We consider here 15 crystals that contain zinc, whose volume per atom, density and formation energy were computed with PET-MAD-S 1.6 in UPET and are listed in the table that follows. The mean atomic mass is not a result of the calculations but follows directly from the chemical formula.

```
crystal,structure,volume per atom (Å³),mean atomic mass (u),density (g/cm³),formation energy (eV/atom)
ZnHg2Te2S,P3m1,29.985,125.64,7.0,-0.30
ZnPbS2,Pmmn,21.453,84.17,6.5,-0.65
ZnGeAs2,I-42d,22.593,71.96,5.3,-0.23
Zn2AlAgS4,I-42m,20.408,49.23,4.0,-0.97
MgZnS2,P4/mmm,16.949,38.45,3.8,-1.20
Mg2ZnTe3,I-4m2,31.886,82.80,4.3,-0.91
ZnTlCuSb2,Pmmm,25.217,115.37,7.6,0.14
ZnHg2Te2S,Cm,29.645,125.64,7.0,-0.36
ZnSiSb2,I-42d,27.462,84.25,5.1,-0.03
CaZn2Cu3,Cmmm,15.554,60.25,6.4,-0.22
Mg3Zn5Te8,Pmm2,30.358,88.79,4.9,-0.77
ZnCu2GeTe4,Ama2,27.280,96.94,5.9,-0.24
MgZn3SeS3,Pm,21.135,49.45,3.9,-1.13
Zn3Te2Se,Imm2,26.478,88.39,5.5,-0.68
ZnCu2GeS4,I-42m,18.561,49.17,4.4,-0.59
```

Of the crystals in the table, Mg2ZnTe3 has the largest volume per atom, at 31.886 Å³, and CaZn2Cu3 the smallest, at 15.554 Å³. The volume per atom and the mean atomic mass broadly rise together: where the one is larger, the other is usually higher as well. Compare Mg2ZnTe3 with ZnTlCuSb2: the volume per atom is larger for Mg2ZnTe3 (31.886 Å³, against 25.217 Å³), whereas the mean atomic mass is lower (82.80 u, against 115.37 u). The 6 crystals that contain tellurium have a mean volume per atom of 29.272 Å³, the remainder one of 21.037 Å³.